**Calculated electron affinity and band gap for a set of films that contain oxygen**

The table below lists the electron affinity and band gap of 7 films that contain oxygen, calculated with HSEsol in the unnamed code. The structures were not relaxed with the method used for these calculations. They come from an earlier relaxation with PBEsol.

| crystal | crystal structure | film | electron affinity (eV) | band gap (eV) |
|---|---|---|---|---|
| NbAlO4(010) | Pnc2 | 9.2 Å | 4.152 | 4.302 |
| MgO(110) | rock salt | 11.9 Å | 2.023 | 3.541 |
| CuScO2(11-20) | P6_3/mmc | 8.0 Å | 1.439 | 3.406 |
| TiO2(001) | – | 7 Å, O at the surface | 4.266 | 2.940 |
| ZrTiPb2O6(010) | Amm2 | 4.0 Å | 3.273 | 2.479 |
| WTeO6(10-10) | R-3 | 7.3 Å | 6.651 | 2.437 |
| Cs2O(001) | Pnnm | 6.3 Å | 1.098 | 1.081 |

Knowing the electron affinity of a crystal in this set tells us little about its band gap. Cs2O(001) and NbAlO4(010) mark the lower and upper limits of the band gap, with 1.081 eV and 4.302 eV respectively.